The table below lists the minimum optical phonon frequency and lattice parameter a of 8 crystals with the cubic perovskite structure that contain fluorine, all calculated with PBEsol in GPAW 26.7.0.

\begin{tabular}{lrr}
\hline
crystal & min. optical phonon at Γ (cm⁻¹) & a (Å) \\
\hline
CsPbF3 & -71.36 & 4.8042 \\
KCaF3 & -38.14 & 4.4123 \\
CsHfF3 & 67.74 & 4.3976 \\
KVF3 & 100.57 & 4.1171 \\
KZnF3 & 119.14 & 4.0516 \\
KMgF3 & 143.19 & 3.9907 \\
RbMgF3 & 144.54 & 4.0630 \\
CsMgF3 & 150.29 & 4.1812 \\
\hline
\end{tabular}

Of all entries, CsMgF3 has the highest minimum optical phonon frequency at 150.29 cm⁻¹, and CsPbF3 has the lowest minimum optical phonon frequency at −71.36 cm⁻¹. In most cases, the crystals with a higher minimum optical phonon frequency show a smaller lattice parameter a.

Counterexample: CsMgF3, minimum optical phonon frequency 150.29 cm⁻¹, lattice parameter a 4.1812 Å, against KZnF3, minimum optical phonon frequency 119.14 cm⁻¹, lattice parameter a 4.0516 Å. The minimum optical phonon frequency is higher for CsMgF3, the lattice parameter a larger. The 3 crystals that contain magnesium have a mean minimum optical phonon frequency of 146.01 cm⁻¹. The rest average 35.59 cm⁻¹. With one element replaced by its heavier group neighbour at each step, the minimum optical phonon frequency climbs throughout: KMgF3 143.19 cm⁻¹, RbMgF3 144.54 cm⁻¹, CsMgF3 150.29 cm⁻¹. The table lists phonon frequencies. Those with a minus sign are imaginary, so a structure that has one is not stable in this form.